Density and mean nearest-neighbour distance computed for crystals that contain tin

Using VASP at the PBE level, we obtain the density and mean nearest-neighbour distance for 16 crystals that contain tin. The table below summarizes them. The formula of each crystal fixes its mean atomic mass, so this column is not a computed result. PBE tends to overestimate volumes a little, so the densities it gives are slightly lower than measured.

| crystal | structure | density (g/cm³) | mean atomic mass (u) | mean nearest-neighbour distance (Å) |
|---|---|---|---|---|
| YAuSn | P6_3mc | 9.4 | 134.9 | 2.884 |
| Ge3Sn4Pb3 | Imm2 | 6.3 | 131.4 | 2.779 |
| SnPb2Se3 | P-3m1 | 7.3 | 128.3 | 3.072 |
| BaSrSn | Imm2 | 4.4 | 114.6 | 3.518 |
| InCd2Ag4Sn | R-3m | 8.9 | 111.2 | 2.936 |
| Ge8Sn4Te8SeS3 | P3m1 | 5.6 | 93.8 | 2.814 |
| SiGeSn3 | R3m | 5.0 | 91.4 | 2.633 |
| CuSn | P4/mmm | 7.9 | 91.1 | 2.930 |
| Ge2Sn5C3 | Imm2 | 6.1 | 77.5 | 2.301 |
| Ta3SnO6 | P6_3/mcm | 8.7 | 75.8 | 2.160 |
| SiSn | P3m1 | 4.4 | 73.4 | 2.545 |
| CdSnO2 | P2_1/m | 6.1 | 65.8 | 2.152 |
| Si5Sn3 | Pm | 4.0 | 62.1 | 2.454 |
| Ba4Zr3SnO12 | P4/mmm | 6.3 | 56.7 | 2.274 |
| HfSi2SnO8 | I-4m2 | 6.1 | 40.1 | 1.723 |
| Si3SnO8 | Pmmm | 5.0 | 27.6 | 1.817 |

- The mean atomic mass and the mean nearest-neighbour distance largely move together: where the mean atomic mass is higher, the mean nearest-neighbour distance is usually larger too.
- One exception concerns YAuSn and BaSrSn: YAuSn has the higher mean atomic mass, 134.9 u compared with 114.6 u, but its mean nearest-neighbour distance, 2.884 Å, is smaller than the 3.518 Å of BaSrSn.
- BaSrSn shows the largest mean nearest-neighbour distance in the table (3.518 Å), while HfSi2SnO8 shows the smallest (1.723 Å).